# A survey of shear modulus and minimum optical phonon frequency in crystals of three elements

Listed below are 19 crystals of three elements together with their shear modulus and minimum optical phonon frequency, as calculated with WC in SIESTA.

```
crystal,shear modulus (GPa),min. optical phonon at Γ (cm⁻¹)
CuPtSn2 (P-3m1),35.1,100.5
Al2AsP (R3m),42.1,85.3
NbFeSb (half-Heusler),83.5,210.8
Mg3HgF8 (C2/m),32.8,53.3
Sc3TiN4 (Pm-3m),184.2,239.0
Zr2N2O (I4/mmm),36.2,157.1
In2BrCl (R-3m),5.9,45.6
FeRuS4 (P2/m),122.6,180.4
Cs2BrCl (Heusler),12.2,66.2
Sn3Te2S (P-3m1),31.0,34.2
BaLi2Se2 (I4/mmm),25.6,72.2
Na3BrCl2 (Immm),13.6,83.5
CuAsS2 (P3m1),33.0,56.6
Y2AuO4 (I4/mmm),33.2,-160.6
ZnHgS2 (P6_3mc),16.1,19.6
Ga2SbAs (P3m1),32.5,42.2
AlIn3P4 (P-43m),34.5,63.5
Mg3BN3 (P4/mmm),52.9,148.4
CaMg2Bi2 (P-3m1),24.5,60.3
```

On the whole, the shear modulus is higher in crystals whose minimum optical phonon frequency is higher, although not in every case. One exception is Cs2BrCl: its minimum optical phonon frequency of 66.2 cm⁻¹ is higher than that of Y2AuO4 (−160.6 cm⁻¹), but its shear modulus, 12.2 GPa, is lower than the 33.2 GPa of Y2AuO4. The minimum optical phonon frequency is highest for Sc3TiN4 (239.0 cm⁻¹) and lowest for Y2AuO4 (−160.6 cm⁻¹). For the 3 crystals that contain nitrogen, the minimum optical phonon frequency averages 181.5 cm⁻¹. The other crystals in the table average 63.4 cm⁻¹. Where the table lists a negative frequency, the mode is in fact imaginary. Such a mode indicates that the structure is not stable in this form.